For 7 crystals of space group R32 the lattice parameter a and band gap were computed with AM05, using Quantum ESPRESSO 7.5, and the results are listed below. The mean atomic mass column comes from the chemical formula alone, not from the calculations.

| crystal | mean atomic mass (u) | a (Å) | band gap (eV) |
|---|---|---|---|
| YScO3 | 36 | 5.56 | 4.39 |
| YAlO3 | 33 | 5.34 | 4.17 |
| YInO3 | 50 | 5.61 | 2.65 |
| YTlO3 | 68 | 5.73 | 1.12 |
| KLiBi2O6 | 56 | 5.76 | 0.24 |
| Ta2NbN3 | 83 | 5.07 | 0.00 |
| LiMgOs2O6 | 51 | 5.21 | 0.00 |

A similar mean atomic mass does not mean a similar band gap. YInO3 has 50 u and LiMgOs2O6 has 51 u, yet the band gaps are 2.65 eV and 0.00 eV. Crystals with a higher mean atomic mass tend to have a smaller band gap, though this is a tendency rather than a strict rule. YTlO3 goes against this. Its mean atomic mass is higher than that of LiMgOs2O6 (68 u against 51 u), yet its band gap is larger (1.12 eV against 0.00 eV). Splitting the table helps here: the 4 crystals that contain yttrium average 3.08 eV in band gap, the others 0.08 eV.